The table lists the density of states near the Fermi level and maximum atomic spin moment of 7 films with (11-20) faces that contain platinum, calculated with PBEsol in the unnamed plane-wave code.

```
crystal	crystal structure	film	DOS within 0.2 eV of the Fermi level (states/eV per atom)	max. spin moment of an atom (μB)
Ni6Pt(11-20)	R-3m	5.1 Å	1.97	0.83
Ni4PdPt2(11-20)	R3m	5.3 Å	1.89	0.95
CoPt(11-20)	WC type	5.4 Å	1.45	2.03
Co2Ni2Pt(11-20)	R3m	7.7 Å	1.33	1.95
Co3Ni3Pd2Pt(11-20)	–	8 Å, Pt at the surface	1.26	2.01
MnFeNiPt(11-20)	R3m	8.0 Å	1.11	3.86
MnPtSb2(11-20)	–	8 Å, Pt at the surface	0.63	2.41
```

For the majority of entries, a larger maximum atomic spin moment is accompanied by a lower density of states near the Fermi level. CoPt(11-20) and Co2Ni2Pt(11-20) run counter to this trend. The maximum atomic spin moment is 2.03 μB for CoPt(11-20) and 1.95 μB for Co2Ni2Pt(11-20), whereas the density of states near the Fermi level is 1.45 states/eV per atom and 1.33 states/eV per atom, so that the density of states near the Fermi level of CoPt(11-20) is higher despite its larger maximum atomic spin moment.